**Band gap and ionisation energy of films that contain arsenic**

Each of the 8 films that contain arsenic in the table was calculated with r2SCAN in GPAW 26.7.0, and the columns give the band gap and ionisation energy that came out. The crystal structures were relaxed beforehand with PBE, a different method from the one used for these values.

| crystal | crystal structure | film | band gap (eV) | ionisation energy (eV) |
|---|---|---|---|---|
| Cd2Si2BiAs3(11-20) | – | 8 Å, Bi at the surface | 0.38 | 4.599 |
| InAs(110) | zinc blende | 13.1 Å | 0.77 | 5.114 |
| Ga5SbAs4(010) | Cm | 6.2 Å | 0.53 | 5.179 |
| Ga4SbAs2P(010) | Cm | 8.2 Å | 1.28 | 5.202 |
| In4SbAsP2(010) | Cm | 4.4 Å | 1.82 | 5.370 |
| Al2Ga2InAs5(010) | Cm | 8.2 Å | 1.47 | 5.406 |
| AlAs(110) | zinc blende | 16.2 Å | 1.36 | 5.625 |
| Cd2AsCl(11-20) | P3m1 | 4.5 Å | 2.07 | 5.700 |

Crystals with a higher ionisation energy tend to have a larger band gap as well, though this is not a strict rule. The tendency does not hold for AlAs(110) and In4SbAsP2(010). The ionisation energy of AlAs(110) is higher, 5.625 eV compared with 5.370 eV, but its band gap, 1.36 eV, is smaller than that of In4SbAsP2(010), 1.82 eV. The largest band gap belongs to Cd2AsCl(11-20) (2.07 eV), the smallest band gap to Cd2Si2BiAs3(11-20) (0.38 eV). The ionisation energy of Ga5SbAs4(010) (5.179 eV) is very close to that of Ga4SbAs2P(010) (5.202 eV), while the band gap is clearly different: 0.53 eV for Ga5SbAs4(010) and 1.28 eV for Ga4SbAs2P(010).